For 11 crystals of space group I4/mmm, the minimum optical phonon frequency, volume per atom and density were calculated with MACE-MPA-0, using MACE. The table collects the results.

```
crystal   min. optical phonon at Γ (cm⁻¹)  volume per atom (Å³)  density (g/cm³)
Gd2YO2                               60.7                 25.67            5.634
Ti2Pd                               152.1                 16.00            6.995
HfTi2CN2                            167.8                 10.58            8.223
HfNb4N5                              63.1                 11.20            9.197
Lu2ZnO4                            -171.4                 12.02            9.463
Lu2HgO4                            -234.7                 15.40            9.464
Pb4Bi2O                            -141.4                 29.99            9.987
NiRh2                               137.0                 13.27           11.031
Mn2Au                                84.4                 15.24           11.146
Au2SeO2                            -188.6                 13.89           12.070
PdPt3                                91.7                 15.55           18.470
```

Sorting by minimum optical phonon frequency leaves the density without a recognisable pattern. HfTi2CN2 has the highest minimum optical phonon frequency in the table, 167.8 cm⁻¹, and Lu2HgO4 has the lowest, at -234.7 cm⁻¹.

Phonon frequencies below zero in the table are imaginary frequencies. Their presence means the structure cannot be stable in this form.